The table below lists 12 films with (110) faces that contain zinc with their surface energy and work function, all calculated with PBE in VASP.

| crystal | crystal structure | film | surface energy (J/m²) | work function (eV) |
|---|---|---|---|---|
| La2ZnAu(110) | P4/mmm | 5.4 Å | 0.801 | 2.80 |
| Mg2ZnAg(110) | Heusler | 11.7 Å | 0.732 | 4.00 |
| Ti2ZnPd(110) | P4mm | 4.5 Å | 1.518 | 4.19 |
| ZnCu4(110) | I4/m | 8.2 Å | 1.544 | 4.25 |
| Ti2ZnSi(110) | Pmmm | 6.8 Å | 1.641 | 4.27 |
| TiZn(110) | CsCl type | 6.6 Å | 1.824 | 4.35 |
| Mn2ZnNi(110) | P4/mmm | 6.2 Å | 1.505 | 4.42 |
| ZnAu(110) | CsCl type | 6.7 Å | 0.725 | 4.64 |
| ZnPt(110) | P4/mmm | 14.2 Å | 1.545 | 4.68 |
| Zn2NiPd(110) | Pmmm | 6.5 Å | 1.248 | 4.68 |
| ZnNi2Cu(110) | Heusler | 4.0 Å | 1.540 | 4.71 |
| Zn2CoAu(110) | P4/mmm | 6.6 Å | 1.075 | 4.75 |

The work function ranges from 2.80 eV for La2ZnAu(110) up to 4.75 eV for Zn2CoAu(110). In this table, the work function and the surface energy show no clear relation to each other. ZnAu(110) and Zn2NiPd(110) have nearly the same work function (4.64 eV and 4.68 eV), yet their values of surface energy differ clearly: 0.725 J/m² against 1.248 J/m².